Films that contain oxygen: surface energy and mean nearest-neighbour distance

9 films that contain oxygen, each with its surface energy and mean nearest-neighbour distance. The numbers come from my MACE-MPA-0+D3(BJ) calculations in MACE 0.3.16.

```
crystal,crystal structure,film,surface energy (J/m²),mean nearest-neighbour distance (Å)
CdSeO4(100),Pmn2_1,13.1 Å,0.564,1.768
ZnSnO3(001),C2/m,6.0 Å,0.915,1.960
MgSnO2(100),P4/nmm,9.3 Å,0.919,2.057
In2Si2O7(110),C2/m,10.4 Å,1.033,1.731
HfSnO4(010),Cmmm,13.6 Å,1.339,2.031
MgZn3O4(11-20),P3m1,8.1 Å,1.366,1.944
Li2NbSbO6(11-20),R-3,7.7 Å,1.423,1.922
YTaO4(010),C2/c,16.6 Å,1.497,1.958
YCrO3(100),Pnma,5.5 Å,1.759,1.987
```

YCrO3(100) has the highest surface energy in the table, 1.759 J/m². CdSeO4(100) has the lowest, 0.564 J/m². There is no obvious link between the mean nearest-neighbour distance and the surface energy in these data. For ZnSnO3(001) and YTaO4(010) the mean nearest-neighbour distance is almost equal (1.960 Å, 1.958 Å). Their surface energies differ clearly, 0.915 J/m² and 1.497 J/m².